Calculated mean nearest-neighbour distance, density of states near the Fermi level, work function and surface energy for 11 films that contain silicon are given in the table. The calculations used PBEsol as implemented in VASP 6.6.1.

\begin{tabular}{lrrrrrr}
\hline
crystal & crystal structure & film & mean nearest-neighbour distance (Å) & DOS within 0.2 eV of the Fermi level (states/eV per atom) & work function (eV) & surface energy (J/m²) \\
\hline
Ta2Si3Ge(010) & Amm2 & 9.3 Å & 2.6384 & 0.63 & 4.213 & 2.3 \\
CoSi2(311) & fluorite & 4.8 Å & 2.2556 & 0.52 & 4.771 & 2.3 \\
NiPdSi2(110) & P4mm & 6.8 Å & 2.3547 & 0.33 & 4.864 & 1.1 \\
ZrPtSi2(010) & Pmc2\_1 & 13.9 Å & 2.5319 & 0.67 & 3.067 & 2.5 \\
V2SiC(11-20) & R-3m & 7.2 Å & 2.0994 & 0.92 & 3.956 & 2.7 \\
LaCu2Si2(100) & I4/mmm & 4.1 Å & 2.4666 & 0.43 & 3.796 & 1.6 \\
TiNbSi4(100) & Pmma & 3.6 Å & 2.4494 & 0.71 & 4.427 & 1.9 \\
TaAlSiC(11-20) & R3m & 6.1 Å & 2.1192 & 0.42 & 4.098 & 2.1 \\
Mg2PtSi(10-10) & P6\_3/mmc & 3.7 Å & 2.3906 & 0.49 & 3.374 & 1.4 \\
Si3GeC2(11-20) & P3m1 & 4.9 Å & 1.8986 & 0.30 & 4.500 & 1.1 \\
NiSi(010) & Pmmn & 8.1 Å & 2.3031 & 0.32 & 4.911 & 1.9 \\
\hline
\end{tabular}

The surface energy and the density of states near the Fermi level broadly rise together. Crystals with a higher surface energy mostly also have a higher density of states near the Fermi level. One departure from the trend: CoSi2(311) has a higher surface energy than TiNbSi4(100) (2.3 J/m² versus 1.9 J/m²), while its density of states near the Fermi level is lower (0.52 states/eV per atom versus 0.71 states/eV per atom).